Density of states near the Fermi level and volume per atom of crystals that contain nitrogen: calculated values

Please find below the density of states near the Fermi level and volume per atom of 16 crystals that contain nitrogen, which I calculated with PBEsol in VASP 6.6.1.

| crystal | structure | DOS within 0.2 eV of the Fermi level (states/eV per atom) | volume per atom (Å³) |
|---|---|---|---|
| ZrTiN2 | P4/mmm | 0.406 | 10.7 |
| Zr2Ti3N5 | Immm | 0.371 | 10.4 |
| CsN3 | I4/mcm | 0.923 | 35.8 |
| TaNb3As2N2 | Cm | 0.201 | 13.8 |
| TiTaNbN3 | Amm2 | 0.484 | 10.3 |
| GaBiN2 | R-3m | 0.080 | 12.9 |
| Zr4MoN5 | R-3m | 0.436 | 11.4 |
| LiNbNCl | P-6m2 | 0.525 | 13.1 |
| ZrHfN2 | I4_1/amd | 0.298 | 11.6 |
| Al2InAs2N | Imm2 | 0.065 | 19.6 |
| Ti2CN | Pmm2 | 0.752 | 10.0 |
| GaInAsN | Pm | 0.108 | 18.8 |
| In3Te3N | P-62m | 0.550 | 25.6 |
| Ta2WCN2 | Pm | 0.147 | 11.2 |
| Hf3TiC3N | R3m | 0.194 | 11.5 |
| GaInSbN | Pmm2 | 0.282 | 20.8 |

Across these crystals, the density of states near the Fermi level and the volume per atom vary without any clear relation to each other. The density of states near the Fermi level is highest for CsN3 and lowest for Al2InAs2N, at 0.923 states/eV per atom and 0.065 states/eV per atom.